Every value in the table below is a calculated one: CP2K was used with PBE to obtain the minimum direct gap and effective electron mass of 10 crystals that contain silicon. Keep in mind that a different method, LDA, was used to relax the crystal structures before these calculations were done.

| crystal | minimum direct gap (eV) | electron mass (mₑ) |
|---|---|---|
| ZrSi5N8 (I-4) | 3.48 | 1.03 |
| ZrHf2Si2SnO12 (C2) | 4.12 | 0.92 |
| Y2HfSiO7 (Cm) | 5.05 | 0.50 |
| SiGeN2O (Cm) | 3.78 | 0.47 |
| Zr3Si5C8 (P-4) | 0.35 | 0.44 |
| Si5SnC6 (P3m1) | 2.42 | 0.43 |
| Si4SnC5 (R3m) | 2.77 | 0.39 |
| HfSiGeSnO8 (I-4m2) | 2.55 | 0.35 |
| SnSiO4 (I4_1md) | 2.51 | 0.28 |
| SiGeSn2O8 (Cmm2) | 1.71 | 0.24 |

If you sort the table by effective electron mass, you will find that a larger effective electron mass generally means a larger minimum direct gap. One exception is worth pointing out: Zr3Si5C8 has a larger effective electron mass than HfSiGeSnO8 (0.44 mₑ against 0.35 mₑ), but its minimum direct gap is smaller, 0.35 eV compared with 2.55 eV.